A table of crystals of space group Cm and their band gap, formation energy, mean nearest-neighbour distance and density

Here are 7 crystals of space group Cm with their band gap, formation energy, mean nearest-neighbour distance and density. None of these numbers were measured. They come from r2SCAN calculations run in VASP 6.6.1.

```
crystal	band gap (eV)	formation energy (eV/atom)	mean nearest-neighbour distance (Å)	density (g/cm³)
Y3Sc2Al3N8	1.68	-1.698	2.0109	4.595
Pb7Te3Se3S	0.80	-0.583	3.0386	7.913
AlIn4As4N	0.00	-0.304	2.4082	5.585
Si2GeSnC	0.00	0.395	2.0970	4.691
GeSn6C	0.00	0.401	2.4508	5.847
Hf2Ta4WC7	0.00	-0.757	2.2145	14.086
Si3Ge3Sn2	0.00	0.114	2.4724	4.572
```

At the top for formation energy stands GeSn6C, with 0.401 eV/atom. At the bottom stands Y3Sc2Al3N8, with −1.698 eV/atom. As a rule, the formation energy goes down as the band gap goes up. It is a tendency, not a law.

The tendency does not hold for Pb7Te3Se3S and Hf2Ta4WC7. With 0.80 eV against 0.00 eV, Pb7Te3Se3S has the larger band gap, but with −0.583 eV/atom against −0.757 eV/atom, its formation energy is higher. Group the crystals by whether they contain germanium. The 3 that do have a mean formation energy of 0.303 eV/atom. The others have −0.836 eV/atom. Not every crystal here may be possible to make. Calculations of this kind cannot settle that, and some of these crystals exist only on paper.